To get a feel for how such data can be read, we start from a table of 10 crystals that contain copper. Their formation energy, density and volume per atom were calculated with PBEsol in Quantum ESPRESSO.

| crystal | structure | formation energy (eV/atom) | density (g/cm³) | volume per atom (Å³) |
|---|---|---|---|---|
| GaIn2Cu3O6 | P-3m1 | −1.2071 | 6.41 | 12.6 |
| Zn2Cu3Pd | P-3m1 | −0.1670 | 9.44 | 12.5 |
| MgAl4CuO8 | F-43m | −2.6890 | 4.04 | 9.5 |
| ZrCu | WC type | 0.1636 | 7.50 | 17.1 |
| Li2LaYCu4P4 | P-3m1 | −0.8581 | 5.71 | 15.0 |
| Cs2CuAsBr6 | P4/mmm | −1.0970 | 4.97 | 29.5 |
| NbCu | CsCl type | 0.1873 | 8.84 | 14.7 |
| ZnCuTeS | R3m | −0.3460 | 5.56 | 21.5 |
| Cu2HgGeS4 | Ama2 | −0.2509 | 5.55 | 19.8 |
| VCu3Se2S2 | Cmm2 | −0.5520 | 4.88 | 19.7 |

There is a clear trend between the formation energy and the density. On the whole, the crystals with a higher formation energy also show a higher density. Not every pair follows the trend, however. Cu2HgGeS4 has a higher formation energy than GaIn2Cu3O6, with −0.2509 eV/atom compared with −1.2071 eV/atom, but its density of 5.55 g/cm³ is lower than the 6.41 g/cm³ of GaIn2Cu3O6. Reading down the column, we find that the formation energy is highest for NbCu, at 0.1873 eV/atom, and lowest for MgAl4CuO8, at −2.6890 eV/atom.